This page gives calculated basal-plane Drude plasma energy and Poisson's ratio for 11 crystals that contain zirconium. The calculations were done in VASP at the PBE level.

```
crystal,structure,basal-plane Drude plasma energy (eV),Poisson's ratio
Zr2HfN3,I4/mmm,8.1,0.251
ZrH2,I4/mmm,3.5,0.396
Zr2Zn,I4/mmm,4.5,0.340
ZrPtRuSi2,I-4m2,4.2,0.293
Zr2CN,P4/mmm,5.9,0.207
ZrWGe,P3m1,3.8,0.389
ZrVC2,P4/mmm,4.0,0.214
ZrHfN2,P4/mmm,8.9,0.253
ZrN,rock salt,8.7,0.254
ZrWSi,P3m1,4.2,0.388
ZrTiC2,P4/mmm,3.3,0.208
```

Sorting by basal-plane Drude plasma energy does not bring the Poisson's ratio into any recognisable order. In terms of Poisson's ratio, Zr2CN sits at the low end with 0.207 and ZrH2 at the high end with 0.396.